Values of lattice parameter c, volume per atom and band gap for crystals with the wurtzite structure

The table lists the lattice parameter c, volume per atom and band gap of 12 crystals with the wurtzite structure, calculated with rVV10 in Quantum ESPRESSO.

| crystal | c (Å) | volume per atom (Å³) | band gap (eV) |
|---|---|---|---|
| SiC | 5.1107 | 10.71 | 2.5 |
| GaN | 5.2748 | 11.93 | 1.5 |
| WN | 6.5255 | 12.12 | 0.0 |
| MoN | 6.2705 | 12.15 | 0.0 |
| InN | 5.8343 | 16.37 | 0.0 |
| GaP | 6.4167 | 20.99 | 1.2 |
| GaAs | 6.6943 | 23.80 | 0.0 |
| ZnSe | 6.6833 | 23.85 | 0.9 |
| AlAs | 6.6930 | 23.92 | 1.5 |
| GaSb | 7.2377 | 30.15 | 0.0 |
| HgSe | 7.2843 | 31.09 | 0.0 |
| GeTe | 6.3250 | 35.78 | 0.4 |

In the table, the largest volume per atom belongs to GeTe (35.78 Å³) and the smallest volume per atom to SiC (10.71 Å³). On the whole, the lattice parameter c rises with the volume per atom, though not in every case. A counterexample is GeTe, whose volume per atom of 35.78 Å³ is larger than the 23.80 Å³ of GaAs, while its lattice parameter c, 6.3250 Å, is smaller than the 6.6943 Å found for GaAs.